The table lists the band gap and surface energy of 11 films that contain tellurium, calculated with PBEsol in GPAW 26.7.0.

```
crystal,crystal structure,film,band gap (eV),surface energy (J/m²)
Mg4TeSe3(010),Cm,10.7 Å,2.45,0.448
Mg3Zn2CdTe6(10-10),P31m,6.7 Å,2.28,0.318
Mg3Te2S(11-20),P-3m1,4.0 Å,1.70,0.408
CsInTe3(010),P2_1/c,13.3 Å,1.21,0.103
InCuTeS(11-20),R3m,4.2 Å,1.13,0.268
Te8S(100),C2,3.7 Å,1.01,0.187
Te8Se(100),C2,11.1 Å,0.58,0.200
AlInTeC(11-20),R3m,7.1 Å,0.43,0.428
Ag2GeTeS2(010),Imm2,5.9 Å,0.39,0.277
GaInTe2(11-20),R-3m,6.3 Å,0.00,0.418
ReTeS(001),F-43m,15.0 Å,0.00,0.651
```

The data give no clear link between the surface energy and the band gap. The extremes of surface energy are 0.651 J/m² for ReTeS(001) and 0.103 J/m² for CsInTe3(010).